**Computed work function and density of states near the Fermi level for a set of films with (100) faces**

We calculated the work function and density of states near the Fermi level of 13 films with (100) faces at the PBEsol level with GPAW. The values are listed in the table below.

| crystal | crystal structure | film | work function (eV) | DOS within 0.2 eV of the Fermi level (states/eV per atom) |
|---|---|---|---|---|
| TiW(100) | Cmmm | 9.4 Å | 3.89 | 1.40 |
| Mn2SiGe(100) | P2_1 | 9.1 Å | 4.36 | 0.62 |
| LaRhGe3(100) | I4mm | 8.8 Å | 4.13 | 0.48 |
| PdPtSiGe(100) | Pmn2_1 | 7.1 Å | 4.77 | 0.39 |
| Ta3Ga2(100) | P4/mbm | 6.8 Å | 4.39 | 0.77 |
| TiGeSb(100) | P4/nmm | 9.2 Å | 4.30 | 0.73 |
| TiTa(100) | Cmmm | 6.5 Å | 3.59 | 1.38 |
| CeCu2Si2(100) | I4/mmm | 8.1 Å | 3.97 | 2.37 |
| NiPd2RuGe2(100) | P4/nmm | 5.5 Å | 4.65 | 0.60 |
| GaPt2Sb(100) | Pmn2_1 | 7.6 Å | 4.66 | 0.39 |
| Ti3MoN2(100) | Imm2 | 6.2 Å | 3.70 | 0.79 |
| Zr5Ga9Cd6(100) | – | 10 Å, Cd at the surface | 4.21 | 0.65 |
| TiAu2(100) | I4/mmm | 6.8 Å | 4.36 | 0.98 |

On the whole, the density of states near the Fermi level tends to be lower where the work function is larger. Ta3Ga2(100) and LaRhGe3(100) provide a counterexample. The work function of Ta3Ga2(100) is larger (4.39 eV against 4.13 eV), but the density of states near the Fermi level of Ta3Ga2(100) is higher (0.77 states/eV per atom against 0.48 states/eV per atom). Across the table, the work function is largest for PdPtSiGe(100) (4.77 eV) and smallest for TiTa(100) (3.59 eV). A mean work function of 3.97 eV is found for the 5 crystals that contain titanium, and a mean of 4.39 eV for all others.